Results on volume per atom and density for crystals that contain yttrium

For 15 crystals that contain yttrium, the volume per atom and density have been calculated with PET-MAD-S 1.6, using UPET 0.3.1. The results are collected in the table below.

```
crystal            volume per atom (Å³)  density (g/cm³)
Ca2Y2As2C (P-6m2)                25.919              3.8
YAl4Ga3N8 (Pm)                   11.649              4.6
Y4Al4SiGe3 (Amm2)                20.139              4.9
Y2AlAs3 (P-6m2)                  23.106              5.1
KY2AgO4 (C2/m)                   15.150              5.3
YSc2GaN4 (C2/m)                  11.786              5.4
YSc3Cu4 (Im-3m)                  17.966              5.5
Y3Ru (Pnma)                      26.935              5.7
YSc2InN4 (Cm)                    12.480              5.8
LaYCF (R3m)                      18.081              5.9
Y3Ga2N5 (C2/m)                   13.114              6.0
Y2ScInN4 (Pmmm)                  13.423              6.1
YSc2AlIn2N6 (C2)                 11.808              6.1
YAgPb (P-62m)                    24.587              9.1
YOs2Si2 (I4/mmm)                 16.648             10.5
```

For these crystals, volume per atom and density appear to vary independently of each other. The density is obtained as the mean atomic mass divided by the volume per atom. With the mass in u and the volume in Å³, the quotient is multiplied by 1.6605 to give g/cm³. Among all entries, the density is highest for YOs2Si2, with 10.5 g/cm³, and lowest for Ca2Y2As2C, with 3.8 g/cm³.